Entries: 9 zinc-doped crystals that contain silicon. For each, distance to the site's neighbours, change in volume per atom and substitution energy as calculated with PET-MAD-S 1.6 (UPET).

| crystal | crystal structure | defect | mean distance to neighbours (Å) | change in volume (%) | substitution energy (eV) |
|---|---|---|---|---|---|
| Li2CdSiGe2 | R3m | Zn-doped, cell of 24 atoms | 2.94 | 1.3 | 1.245 |
| Mo3Si | Pm-3n | Zn-doped, cell of 32 atoms | 2.75 | 0.1 | 1.091 |
| TiNiSi2 | Pmmm | Zn-doped, cell of 32 atoms | 2.63 | 0.3 | 0.149 |
| SrAl2Si2 | P-3m1 | Zn-doped, cell of 30 atoms | 2.56 | 0.0 | 0.283 |
| Pt2MoSi3 | Pmc2_1 | Zn-doped, cell of 24 atoms | 2.54 | −0.1 | 1.826 |
| Ni3Pd3Si2Ge | P-6 | Zn-doped, cell of 27 atoms | 2.54 | 0.3 | 0.711 |
| LiZrSiP | P4/nmm | Zn-doped, cell of 32 atoms | 2.51 | −0.1 | 0.779 |
| CaSiGe | R3m | Zn-doped, cell of 36 atoms | 2.48 | 0.8 | 0.754 |
| HfNi2Si2 | I4/mmm | Zn-doped, cell of 25 atoms | 2.33 | 0.6 | 1.368 |

The highest substitution energy belongs to Zn-doped Pt2MoSi3 (1.826 eV) and the lowest to Zn-doped TiNiSi2 (0.149 eV). Checked distance to the site's neighbours against substitution energy: no clear connection in these data. All defects are neutral, and defect energies are given for exchange of atoms with the pure elements.